The values in this table are formation energies for 7 crystals that contain arsenic, calculated in GPAW 26.7.0 at the PBE level. The mean atomic mass in the table is not a calculated result. It follows directly from the formula.

```
crystal             mean atomic mass (u)  formation energy (eV/atom)
CuAgAs2S2 (Pmn2_1)                 64.23                      −0.123
NiAs (Cmc2_1)                      66.81                      −0.279
CaMg2BiAs (P3m1)                   74.52                      −0.716
AlGa5BiAs5 (P3m1)                  79.93                      −0.267
Co2NiAuAs2 (P-62m)                 87.23                       0.184
TaNb3As3P (P1)                     89.43                      −0.740
CoRhBiAs (P3m1)                   111.44                      −0.072
```

The mean atomic mass does not say much about the formation energy here. The two do not follow any clear pattern. The highest formation energy in the table belongs to Co2NiAuAs2 (0.184 eV/atom), and the lowest to TaNb3As3P (−0.740 eV/atom).